The table below lists the formation energy and maximum zone-centre phonon frequency without LO shift of 10 crystals that contain zirconium, calculated with SevenNet-l3i5 in SevenNet 0.13.0. Unlike the other columns, the mean atomic mass followed directly from the formula.

| crystal | structure | formation energy (eV/atom) | max. phonon at Γ, no LO shift (cm⁻¹) | mean atomic mass (u) |
|---|---|---|---|---|
| CaZrRuPbO6 | F-43m | -2.025 | 842.49 | 53.6 |
| BaSrZr2O6 | I-42m | -3.225 | 775.80 | 50.3 |
| NaScZr2O6 | Pmm2 | -2.939 | 760.33 | 34.6 |
| ZrHf3O8 | P1 | -3.502 | 732.80 | 62.9 |
| RbLaZr2O6 | P4/mmm | -3.113 | 728.65 | 50.3 |
| ZrHfGe2O8 | P-4m2 | -2.281 | 717.90 | 45.2 |
| Zr2Mo2C3N | R-3m | -0.425 | 665.92 | 53.0 |
| ZrHf2SnS8 | R3m | -1.042 | 337.38 | 68.6 |
| SrZrCo4Ge4 | C2/m | -0.458 | 290.25 | 70.5 |
| ZrHf | WC type | 0.005 | 101.94 | 134.9 |

The maximum zone-centre phonon frequency without LO shift was highest for CaZrRuPbO6 (842.49 cm⁻¹) and lowest for ZrHf (101.94 cm⁻¹). In most cases, the crystals with the higher maximum zone-centre phonon frequency without LO shift showed the lower formation energy. An exception to this was found in CaZrRuPbO6 compared with ZrHf3O8: 842.49 cm⁻¹ against 732.80 cm⁻¹ for the maximum zone-centre phonon frequency without LO shift, which is higher for CaZrRuPbO6, but -2.025 eV/atom against -3.502 eV/atom for the formation energy, which is higher for CaZrRuPbO6. The mean maximum zone-centre phonon frequency without LO shift was 759.66 cm⁻¹ among the 6 crystals that contain oxygen and 348.87 cm⁻¹ among the rest.

Whether all of these crystals can actually be made was not shown by the calculations, and some exist only on paper.